Crystals that contain sodium: effective electron mass, volume per atom and band gap

The table below lists the effective electron mass, volume per atom and band gap of 15 crystals that contain sodium, all calculated at the r2SCAN level with GPAW 26.7.0.

```
crystal             electron mass (mₑ)  volume per atom (Å³)  band gap (eV)
NaLi3H4 (Pm-3m)                   0.40                 9.789            4.1
NaMgF3 (Cmcm)                     0.54                10.982            7.9
NaNO3 (R-3c)                      2.40                12.258            3.6
NaSbN2 (R-3m)                     0.22                12.418            2.3
Na2PtH4 (I4/mmm)                  0.56                12.784            2.5
Rb2NaYF6 (Fm-3m)                  0.51                17.226            7.6
CsRb6Na5O12 (Pmm2)                2.05                18.889            1.8
Na2Li2SeS (R3m)                   0.32                21.059            3.3
Na12Zn2SeS7 (P3m1)                0.29                21.708            2.6
Rb3NaH4 (Fmm2)                    0.54                23.999            3.1
NaBr (CsCl type)                  0.31                25.130            3.8
NaMnBi (P4/nmm)                   0.99                26.215            0.8
NaMg2AlSe4 (I-42m)                0.23                26.396            3.2
NaBr (Cmcm)                       0.35                28.235            4.5
CsNaCl2 (R-3m)                    0.43                30.943            5.3
```

At 30.943 Å³, the volume per atom of CsNaCl2 is the largest in the table, whereas that of NaLi3H4, at 9.789 Å³, is the smallest. Knowing the effective electron mass of a crystal in this set would tell one little about its volume per atom.